The band gaps of crystals that contain zinc

Using Elk at the PBE+U level, we have calculated the band gaps of 17 crystals that contain zinc, and the table below sets them side by side. All crystal structures had first been relaxed with PBE, and the calculations were then carried out on those structures. Unlike the other columns, the mean atomic mass is not calculated but simply read off from the formula.

| crystal | band gap (eV) | mean atomic mass (u) |
|---|---|---|
| ZnHgSe2 (P3m1) | 0.0 | 106 |
| ZnSnO2 (R-3m) | 0.2 | 54 |
| ZnHgS2 (P3m1) | 0.5 | 83 |
| ZnCdSe2 (P-4m2) | 0.8 | 84 |
| ZnCdTe2 (P-4m2) | 0.8 | 108 |
| ZnO (zinc blende) | 1.2 | 41 |
| ZnCdSeS (P3m1) | 1.3 | 72 |
| ZnTe (zinc blende) | 1.3 | 96 |
| ZnTe (wurtzite) | 1.3 | 96 |
| Zn3CdSe2S2 (Cmm2) | 1.4 | 66 |
| ZnSe (zinc blende) | 1.4 | 72 |
| CdZnS2 (P-4m2) | 1.5 | 60 |
| Zn2SeS (P-4m2) | 1.7 | 60 |
| ZnS (zinc blende) | 2.3 | 49 |
| ZnS (wurtzite) | 2.4 | 49 |
| MgZnO2 (R-3m) | 2.8 | 30 |
| ZnF2 (fluorite) | 3.6 | 34 |

In the table, ZnF2 has the largest band gap and ZnHgSe2 the smallest, with values of 3.6 eV and 0.0 eV respectively. In most cases, a crystal with a larger band gap has a lower mean atomic mass, though this should be read as a tendency rather than a strict rule. ZnTe (zinc blende) is one case that doesn't fit. Its band gap of 1.3 eV is larger than the 0.2 eV of ZnSnO2. Its mean atomic mass of 96 u is higher than the 54 u of ZnSnO2.